**Maximum zone-centre phonon frequency without LO shift and minimum optical phonon frequency of crystals of space group C2/m: calculated values**

Calculations with PBE in the unnamed plane-wave code gave the maximum zone-centre phonon frequency without LO shift and minimum optical phonon frequency for 11 crystals of space group C2/m, which are tabulated below. The mean atomic mass in the table was obtained directly from the formula and not from the calculations.

```
crystal   max. phonon at Γ, no LO shift (cm⁻¹)  min. optical phonon at Γ (cm⁻¹)  mean atomic mass (u)
BaCa5                                      140                            52.97                  56.3
AlIn6                                      176                            26.92                 102.3
Pb5Se3S2                                   190                            20.52                 133.7
Ge3Sn                                      254                            57.94                  84.1
HfNbAl6                                    338                           134.89                  54.2
Al6Co                                      355                            20.98                  31.5
Ca4NbPS8                                   387                          −442.60                  38.6
InCuO                                      634                           −58.53                  64.8
HfW3O8                                     705                          −356.59                  71.5
Hf2TiWC4                                   707                           113.69                  79.6
Ta2O5                                      963                           100.17                  63.1
```

The values gave no indication of a clear link between the mean atomic mass and the minimum optical phonon frequency. Of the crystals listed, HfNbAl6 had the highest minimum optical phonon frequency (134.89 cm⁻¹) and Ca4NbPS8 the lowest (−442.60 cm⁻¹). Negative entries in the phonon frequency table stood for imaginary frequencies. These indicated that the structure, as given, was not a stable form.